Calculated basal-plane phonon-limited resistivity at 300 K, density and density of states near the Fermi level for crystals of space group P6_3/mmc that contain copper

Here, 8 crystals of space group P6_3/mmc that contain copper are listed with their basal-plane phonon-limited resistivity at 300 K, density and density of states near the Fermi level. Each value was computed with r2SCAN in the unnamed code.

\begin{tabular}{lrrr}
\hline
crystal & basal-plane phonon-limited resistivity at 300 K (μΩ cm) & density (g/cm³) & DOS within 0.2 eV of the Fermi level (states/eV per atom) \\
\hline
AlCu3 & 5 & 7.5 & 0.29 \\
Cu3Ge & 8 & 8.8 & 0.27 \\
InCu3 & 6 & 9.2 & 0.30 \\
Cu & 2 & 9.2 & 0.30 \\
NiCu3 & 4 & 9.3 & 0.46 \\
Cu3Pd & 3 & 10.0 & 0.32 \\
Cu3Au & 4 & 12.4 & 0.31 \\
Cu3Ir & 18 & 13.0 & 0.89 \\
\hline
\end{tabular}

Among these crystals, the density of states near the Fermi level is highest for Cu3Ir, with 0.89 states/eV per atom. It is lowest for Cu3Ge, with 0.27 states/eV per atom. The columns for density of states near the Fermi level and density show a trend. The density mostly increases as the density of states near the Fermi level increases. Comparing NiCu3 and Cu3Au shows an exception. The density of states near the Fermi level is higher for NiCu3 (0.46 states/eV per atom) than for Cu3Au (0.31 states/eV per atom). The density, however, is lower for NiCu3 (9.3 g/cm³) than for Cu3Au (12.4 g/cm³).